The table holds calculated volumes per atom. It covers 9 crystals of four elements. The calculations used PBEsol in VASP. The mean atomic mass is not a calculated result. It follows from the formula.

```
crystal              volume per atom (Å³)  mean atomic mass (u)
Li3Al2NiO6 (C2/m)                    8.13                    19
Mg2HfSiO6 (Cc)                      11.13                    35
Ti2Fe4SnC (R-3m)                    11.52                    56
Y3Sc2AlN6 (P3m1)                    12.25                    39
Ti2Al3IrRu4 (P4mm)                  13.61                    77
BaSn2PbO6 (Amm2)                    13.97                    68
Ti3TaZn2Si2 (Fmm2)                  14.59                    64
LaGaInCo (Cmmm)                     20.90                    96
CdHg2SnTe4 (P4/mmm)                 27.97                   143
```

The volume per atom ranges from 8.13 Å³ for Li3Al2NiO6 to 27.97 Å³ for CdHg2SnTe4. As a rule, the volume per atom is larger where the mean atomic mass is higher. The rule is not strict.

An exception: Ti2Al3IrRu4 has a higher mean atomic mass than Ti3TaZn2Si2 (77 u against 64 u). Its volume per atom is smaller all the same (13.61 Å³ against 14.59 Å³). Split the table. The 3 crystals that contain oxygen average 11.08 Å³ in volume per atom. The others average 16.81 Å³.